Below are 10 crystals of space group I4/mmm with their mean nearest-neighbour distance and degree of spin polarisation near the Fermi level, as calculated in the unnamed code with PBE. Unlike the other columns, the mean atomic mass needs no calculation beyond the formula.

| crystal | mean nearest-neighbour distance (Å) | mean atomic mass (u) | degree of spin polarisation (%) |
|---|---|---|---|
| SmHfSi | 2.94 | 118.98 | 76.3 |
| GdNi2Ge2 | 2.53 | 83.98 | 15.9 |
| CePd2P2 | 2.52 | 82.98 | 61.2 |
| TiAl2Ir | 2.68 | 73.51 | 78.7 |
| Fe2CoPd | 2.60 | 69.26 | 68.1 |
| La2NiS4 | 2.63 | 66.39 | 49.9 |
| KMn2As2 | 2.60 | 59.76 | 55.5 |
| TiAl2Rh | 2.68 | 51.19 | 78.9 |
| Sr2RuO4 | 2.13 | 48.62 | 9.5 |
| TiAl2Co | 2.63 | 40.19 | 67.3 |

On the whole, the degree of spin polarisation near the Fermi level and the mean nearest-neighbour distance go up together: a higher degree of spin polarisation near the Fermi level tends to come with a larger mean nearest-neighbour distance. CePd2P2 and La2NiS4 go the other way. Although the degree of spin polarisation near the Fermi level of CePd2P2 (61.2 %) is higher than that of La2NiS4 (49.9 %), the mean nearest-neighbour distance of CePd2P2 (2.52 Å) is smaller than that of La2NiS4 (2.63 Å).

In terms of degree of spin polarisation near the Fermi level, Sr2RuO4 sits at the low end with 9.5 % and TiAl2Rh at the high end with 78.9 %. The mean degree of spin polarisation near the Fermi level is 75.0 % for the 3 crystals that contain aluminium and 48.1 % for all other crystals in the table.